### Maximum zone-centre phonon frequency without LO shift, static permittivity and electronic permittivity of crystals that contain beryllium

This table covers 13 crystals that contain beryllium. Listed are maximum zone-centre phonon frequency without LO shift, static permittivity and electronic permittivity, calculated at the PBEsol level with the unnamed code. The calculations do not establish that all listed crystals can be made. Some exist only on paper.

| crystal | max. phonon at Γ, no LO shift (cm⁻¹) | static relative permittivity | electronic relative permittivity |
|---|---|---|---|
| MgBe2P2 (P-3m1) | 525.7 | 16.99 | 9.8 |
| ZnBeGe2N4 (I-4) | 745.9 | 10.18 | 5.8 |
| BeO (zinc blende) | 719.4 | 7.03 | 3.1 |
| BeSeO4 (I-4) | 871.9 | 4.93 | 2.8 |
| Be4SeS3 (P-43m) | 658.2 | 7.41 | 5.6 |
| BeTeO4 (I-4) | 809.6 | 5.55 | 3.1 |
| CsBe2BO3F2 (R32) | 1286.0 | 5.35 | 2.3 |
| BeSe (zinc blende) | 508.8 | 7.74 | 6.1 |
| Li2BeSnS4 (I-4) | 530.4 | 8.02 | 5.3 |
| MgBe2As2 (P-3m1) | 480.9 | 18.68 | 10.8 |
| Be4CdSe2S3 (R3m) | 637.7 | 8.32 | 6.0 |
| Mg3BeTe4 (P-43m) | 407.8 | 8.47 | 6.1 |
| MgBe2N2 (P-3m1) | 793.9 | 11.89 | 4.7 |

Maximum zone-centre phonon frequency without LO shift and electronic permittivity tend to move in opposite directions: where maximum zone-centre phonon frequency without LO shift is higher, electronic permittivity is usually lower. Compare ZnBeGe2N4 and Li2BeSnS4: ZnBeGe2N4 has the higher maximum zone-centre phonon frequency without LO shift (745.9 cm⁻¹, 530.4 cm⁻¹), yet its electronic permittivity of 5.8 is higher than that of Li2BeSnS4, 5.3. Replacing one element by the next heavier one in its group lowers maximum zone-centre phonon frequency without LO shift each time: MgBe2N2 793.9 cm⁻¹, MgBe2P2 525.7 cm⁻¹, MgBe2As2 480.9 cm⁻¹. Averaged over the 4 crystals that contain oxygen, maximum zone-centre phonon frequency without LO shift is 921.7 cm⁻¹. Over the other crystals it is 587.7 cm⁻¹. CsBe2BO3F2 has the highest maximum zone-centre phonon frequency without LO shift, 1286.0 cm⁻¹, and Mg3BeTe4 the lowest, 407.8 cm⁻¹.